# Crystals that contain tellurium compared by elastic constant C11 and volume per atom

Each row of the table is one of 11 crystals that contain tellurium, and the columns give the elastic constant C11 and volume per atom. These values were obtained by calculation with PET-MAD-S 1.6 in UPET 0.3.1.

| crystal | structure | C11 (GPa) | volume per atom (Å³) |
|---|---|---|---|
| HgTe | P3_121 | 23.11 | 33.289 |
| MgTe | wurtzite | 54.09 | 33.817 |
| AgTe | zinc blende | 48.51 | 30.612 |
| AlAuTe2 | R-3m | 103.05 | 24.450 |
| AlInCdTe4 | I-4 | 40.03 | 34.299 |
| Hg4TeSe2S | P3m1 | 62.54 | 30.241 |
| Li2AlGaTe4 | I-4 | 40.36 | 30.001 |
| Cd5TeSe2S2 | I4mm | 101.75 | 23.162 |
| Be3Cd4Te6Se | R3m | 70.10 | 28.722 |
| Sr3Te2O9 | R-3c | 163.25 | 13.721 |
| Zn4CdTe2S3 | R3m | 93.13 | 24.184 |

As a rough rule, crystals with a larger volume per atom tend to have a lower elastic constant C11. MgTe and Li2AlGaTe4 run against this tendency. MgTe has the larger volume per atom of the two (33.817 Å³ and 30.001 Å³), while its elastic constant C11 is higher (54.09 GPa and 40.36 GPa). Scanning the volume per atom column, you will find the largest value for AlInCdTe4, at 34.299 Å³, and the smallest for Sr3Te2O9, at 13.721 Å³.